For 16 crystals that contain germanium, the table gives the volume per atom, formation energy and density as calculated with BEEF-vdW in VASP. One column is not a calculated result: the mean atomic mass, which is fixed by the formula.

```
crystal,structure,mean atomic mass (u),volume per atom (Å³),formation energy (eV/atom),density (g/cm³)
MgCdGe2P4,I-4,50.7,23.01,-0.2206,3.66
TaSi3Ge4,P-43m,69.5,23.48,0.4348,4.91
Cu4SiGeTe6,Cm,93.4,27.95,-0.0807,5.55
TiZn2GeO6,R3,34.7,10.35,-1.9544,5.57
V2Mo2Si7Ge,Cm,46.9,13.40,-0.3803,5.82
Hg2GeSnP4,I-4,89.6,25.15,0.1058,5.91
SrGeO3,cubic perovskite,41.6,11.56,-2.2315,5.98
Hg2GeSnAsP3,P1,95.0,26.03,0.1021,6.06
ZnGeO3,R3c,37.2,10.03,-1.4971,6.16
Hg2GeSnAs2P2,C2,100.5,26.96,0.0979,6.19
RuGeO4,Cmmm,39.6,10.46,-1.2330,6.29
VMoGe4,Cmme,72.9,15.18,-0.0901,7.98
Ti2Pd3MoGe3,Amm2,81.0,15.87,-0.4346,8.47
TaVGe,P4/nmm,101.5,15.43,-0.3350,10.92
NiPtGe,P4/nmm,108.8,14.17,-0.3630,12.75
TaWGe,P4/nmm,145.8,16.70,0.0168,14.50
```

In most cases, a crystal with a higher formation energy also has a larger volume per atom. TaSi3Ge4 goes against this tendency. Its formation energy is higher than that of Cu4SiGeTe6 (0.4348 eV/atom against -0.0807 eV/atom), yet its volume per atom, 23.48 Å³, is smaller than the 27.95 Å³ of Cu4SiGeTe6.